For 8 crystals with the cubic Laves structure, the density and lattice parameter a were calculated with PBE, using VASP. The values are collected below. The mean atomic mass is not a calculated result. It follows directly from the formula. Measured volumes are usually a little smaller than those from PBE, so the calculated densities are a little low.

\begin{tabular}{lrrr}
\hline
crystal & mean atomic mass (u) & density (g/cm³) & a (Å) \\
\hline
SnO2 & 50 & 6.5 & 6.765 \\
Cu2Pt & 107 & 13.6 & 6.794 \\
YbNi2 & 97 & 11.0 & 7.047 \\
Al2Ni & 38 & 4.3 & 7.052 \\
HfPb2 & 198 & 11.5 & 8.821 \\
Ca2O & 32 & 1.8 & 8.835 \\
Na2Cd & 53 & 2.8 & 9.046 \\
Ca2Se & 53 & 2.7 & 9.167 \\
\hline
\end{tabular}

In most cases a crystal whose lattice parameter a is larger than another's has a density that is lower. HfPb2 and SnO2 go the other way. Although the lattice parameter a of HfPb2 is larger (8.821 Å versus 6.765 Å), its density of 11.5 g/cm³ is higher than the 6.5 g/cm³ found for SnO2.

With a lattice parameter a of 6.765 Å for SnO2 and 6.794 Å for Cu2Pt, the two are close in lattice parameter a. Their densities, 6.5 g/cm³ and 13.6 g/cm³, are not. The largest lattice parameter a in the set belongs to Ca2Se at 9.167 Å, the smallest to SnO2 at 6.765 Å.